## Crystals of the NiAs type: calculated lattice parameter c and mean nearest-neighbour distance

We report the lattice parameter c and mean nearest-neighbour distance of 12 crystals of the NiAs type, calculated at the PW91 level with SIESTA.

| crystal | c (Å) | mean nearest-neighbour distance (Å) |
|---|---|---|
| AlAg | 8.955 | 2.8235 |
| LiAg | 8.828 | 2.7870 |
| ZrTe | 7.962 | 2.9466 |
| VN | 5.169 | 2.0594 |
| WN | 5.807 | 2.1992 |
| AlCu | 8.248 | 2.6153 |
| NiAs | 5.079 | 2.4670 |
| SiGe | 5.829 | 2.6621 |
| IrSn | 5.658 | 2.7313 |
| MoN | 5.694 | 2.1822 |
| SiC | 4.790 | 2.0544 |
| PdSi | 5.731 | 2.5241 |

On the whole, the data show a positive tendency, with a larger lattice parameter c mostly found alongside a larger mean nearest-neighbour distance. IrSn and WN run counter to this tendency. The mean nearest-neighbour distance of IrSn (2.7313 Å) exceeds that of WN (2.1992 Å), whereas the lattice parameter c of IrSn (5.658 Å) is smaller than that of WN (5.807 Å).

Another deviation concerns ZrTe and LiAg. Although the mean nearest-neighbour distance of ZrTe is larger (2.9466 Å versus 2.7870 Å), its lattice parameter c is smaller (7.962 Å versus 8.828 Å). The largest mean nearest-neighbour distance in the table belongs to ZrTe (2.9466 Å), and the smallest to SiC (2.0544 Å).